For 12 crystals of space group C2/m, the table gives the minimum direct gaps as calculated in VASP at the PBE level. Structure relaxation was done separately, with PBEsol, before these runs. Mean atomic masses need no calculation of the kind above. They are read off the chemical formula.

| crystal | mean atomic mass (u) | minimum direct gap (eV) |
|---|---|---|
| TiO2 | 26.62 | 2.939 |
| Sc4AlN5 | 27.68 | 1.303 |
| Mg2As2O7 | 28.22 | 3.419 |
| Sc3Al2GaN6 | 28.55 | 0.757 |
| LiNbO3 | 29.57 | 3.762 |
| Al3InN4 | 31.47 | 3.096 |
| Sc5In2N7 | 39.46 | 0.889 |
| Sr2ZnTeO6 | 46.42 | 1.842 |
| Sr2CdTeO6 | 51.12 | 1.975 |
| Sr2MgB2Se6 | 63.18 | 1.169 |
| CdSbS2Br | 75.64 | 1.657 |
| PbSbS2Br | 94.60 | 1.390 |

Of all entries, LiNbO3 has the largest minimum direct gap (3.762 eV) and Sc3Al2GaN6 the smallest minimum direct gap (0.757 eV). In this table the minimum direct gap and the mean atomic mass show no clear relation. The mean minimum direct gap is 0.983 eV among the 3 crystals that contain scandium and 2.361 eV among the rest.